Values of lattice parameter c, density, density of states near the Fermi level and mean nearest-neighbour distance are given for 7 crystals of space group C2/m that contain silver. They were obtained from PBEsol calculations run in Quantum ESPRESSO 7.5.

```
crystal,c (Å),density (g/cm³),DOS within 0.2 eV of the Fermi level (states/eV per atom),mean nearest-neighbour distance (Å)
LiCuAgS2,5.28,4.39,0.251,2.415
LiCuAgSe2,5.34,5.34,0.310,2.537
Al3Ag,4.84,4.83,0.321,2.747
LiCuAgTe2,5.33,5.66,0.353,2.700
CaZnAg,7.18,5.61,0.556,2.774
Ta5Ag3,6.35,14.73,0.846,2.688
AgPt2Ir,4.88,19.00,1.350,2.719
```

AgPt2Ir has the highest density of states near the Fermi level in the table, 1.350 states/eV per atom. The lowest is that of LiCuAgS2, 0.251 states/eV per atom. A higher density mostly goes with a higher density of states near the Fermi level in these crystals. Counter to this, LiCuAgSe2 combines a higher density than Al3Ag (5.34 g/cm³ against 4.83 g/cm³) with a lower density of states near the Fermi level (0.310 states/eV per atom against 0.321 states/eV per atom).